Here are the mean nearest-neighbour distance and band gap for 8 crystals with the cubic perovskite structure that contain chlorine. All values were calculated with PBE, using VASP 6.6.1.

```
crystal  mean nearest-neighbour distance (Å)  band gap (eV)
KHgCl3                                 2.891            0.0
NaHgCl3                                2.874            0.0
KCuCl3                                 2.631            0.0
LiHgCl3                                2.867            0.0
KPbCl3                                 3.081            2.2
TlCdCl3                                2.845            1.8
RbHgCl3                                2.903            0.0
CsHgCl3                                2.925            0.0
```

The mean nearest-neighbour distance does not follow the band gap in any obvious pattern here.

With PBE, the calculated band gaps tend to come out smaller than the measured values.